This table contains calculated density and band gap for 8 crystals of space group P2_1/c that contain tellurium. Method: PBE+D3(BJ). Code: VASP.

```
crystal	density (g/cm³)	band gap (eV)
Te3Cl2	5.024	1.23
P2Te3	5.248	0.00
SbTeI	5.734	0.84
InTeI	5.804	0.93
CuTe2Br	6.006	0.62
CuTe2I	6.278	0.70
BiTeI	6.712	1.08
AuTeI	7.891	0.81
```

The density ranges from 5.024 g/cm³ for Te3Cl2 to 7.891 g/cm³ for AuTeI. The data show no systematic dependence of band gap on density. Crystals that contain iodine (5 in the table) average 6.484 g/cm³ in density, against 5.426 g/cm³ for the others.